Calculated band gaps for crystals that contain gallium

For 12 crystals that contain gallium we calculated the band gaps with G0W0@PBEsol, using VASP 6.6.1, and the results are collected in the following table. All structures used here had first been relaxed with r2SCAN. The mean atomic mass simply follows from each formula and does not come from the calculations.

| crystal | band gap (eV) | mean atomic mass (u) |
|---|---|---|
| Y3GaCu4O8 (C2/m) | 2.5 | 44.9 |
| AlGa3O6 (R3) | 5.4 | 33.2 |
| ScGaIn2O6 (R3) | 3.8 | 44.0 |
| AlGaSbAs (R3m) | 1.1 | 73.3 |
| GaRu (CsCl type) | 0.0 | 85.4 |
| GaCuO2 (P6_3/mmc) | 2.1 | 41.3 |
| Al3GaO6 (R3) | 7.5 | 24.7 |
| GaN (wurtzite) | 3.1 | 41.9 |
| YGa3Cu4O8 (C2/m) | 2.0 | 42.5 |
| Al5GaN6 (P4/mmm) | 4.2 | 24.1 |
| AlGaIn2AsP3 (Amm2) | 1.4 | 61.8 |
| Al3GaP4 (Pm) | 2.4 | 34.3 |

Crystals with a higher mean atomic mass mostly have a smaller band gap. The tendency does not hold everywhere. Compare ScGaIn2O6 and GaCuO2: the mean atomic mass is 44.0 u for ScGaIn2O6 and 41.3 u for GaCuO2, while the band gap is 3.8 eV for ScGaIn2O6 and 2.1 eV for GaCuO2, so the band gap of ScGaIn2O6 is larger. Among the crystals that contain oxygen, 6 in all, the mean band gap is 3.9 eV, while the remaining crystals average 2.0 eV.